**Mean nearest-neighbour distance, elastic constant C44 and longitudinal speed of sound of crystals of two elements**

Below are the mean nearest-neighbour distance, elastic constant C44 and longitudinal speed of sound of 10 crystals of two elements. They were calculated with the unnamed plane-wave code, using PBEsol.

<table>
<tr><th>crystal</th><th>structure</th><th>mean nearest-neighbour distance (Å)</th><th>C44 (GPa)</th><th>longitudinal speed of sound (km/s)</th></tr>
<tr><td>TiB</td><td>I4_1/amd</td><td>2.0885</td><td>194.77</td><td>10.169</td></tr>
<tr><td>Nb4Cu3</td><td>P6/mmm</td><td>2.5463</td><td>71.19</td><td>5.661</td></tr>
<tr><td>Pd8Mo</td><td>I4/mmm</td><td>2.6856</td><td>110.78</td><td>5.185</td></tr>
<tr><td>PaN</td><td>rock salt</td><td>2.4528</td><td>63.94</td><td>5.168</td></tr>
<tr><td>RuSn2</td><td>I4/mcm</td><td>2.7756</td><td>65.64</td><td>4.850</td></tr>
<tr><td>Si3Sn5</td><td>P-43m</td><td>2.6385</td><td>38.78</td><td>4.450</td></tr>
<tr><td>ZnPt3</td><td>Cu3Au type</td><td>2.7403</td><td>111.41</td><td>4.375</td></tr>
<tr><td>SiSn</td><td>R-3m</td><td>2.5397</td><td>22.87</td><td>4.196</td></tr>
<tr><td>PdSb3</td><td>Im-3</td><td>2.6755</td><td>21.73</td><td>3.954</td></tr>
<tr><td>Au3Pd</td><td>Cu3Au type</td><td>2.8481</td><td>44.21</td><td>3.534</td></tr>
</table>

- Crystals with a higher longitudinal speed of sound mostly had a higher elastic constant C44 as well.
- PaN was an exception when compared with ZnPt3. Its longitudinal speed of sound was higher, 5.168 km/s against 4.375 km/s, and yet its elastic constant C44 was lower, 63.94 GPa against 111.41 GPa.
- The highest elastic constant C44 was found for TiB, at 194.77 GPa. The lowest elastic constant C44 belonged to PdSb3, at 21.73 GPa.
- Si3Sn5 and ZnPt3 had nearly the same longitudinal speed of sound (4.450 km/s and 4.375 km/s), but their elastic constant C44 differed clearly (38.78 GPa against 111.41 GPa).